Mean nearest-neighbour distance, lattice parameter b, density and formation energy of crystals of space group P2/m that contain antimony

This entry collects mean nearest-neighbour distance, lattice parameter b, density and formation energy of 8 crystals of space group P2/m that contain antimony. We calculated everything with PBE, using GPAW 26.7.0.

```
crystal      mean nearest-neighbour distance (Å)  b (Å)  density (g/cm³)  formation energy (eV/atom)
CuAu3Sb4                                   2.783  4.391             10.2                       −0.03
CuAu3Sn2Sb2                                2.783  4.347             10.2                       −0.09
BaMgCd4Sb4                                 2.972  4.755              6.0                       −0.32
BaCaCd4Sb4                                 2.993  4.798              5.9                       −0.50
GeBiSbTe4                                  2.996  4.330              7.0                        0.01
BaSrCd4Sb4                                 3.018  4.828              6.0                       −0.53
CsK3Cd4Sb4                                 3.153  4.862              4.4                       −0.40
CsK3Hg4Sb4                                 3.174  4.910              5.6                       −0.38
```

In most cases the crystal with the higher density has the smaller mean nearest-neighbour distance. GeBiSbTe4 and BaMgCd4Sb4 don't fit this. The density of GeBiSbTe4 is higher (7.0 g/cm³ vs. 6.0 g/cm³), but its mean nearest-neighbour distance of 2.996 Å is larger than the 2.972 Å of BaMgCd4Sb4. Swapping one element for the next one down its group raises the mean nearest-neighbour distance each time: BaMgCd4Sb4 2.972 Å, BaCaCd4Sb4 2.993 Å, BaSrCd4Sb4 3.018 Å. The PBE volumes are usually a bit larger than measured ones, which means the densities are a bit too low.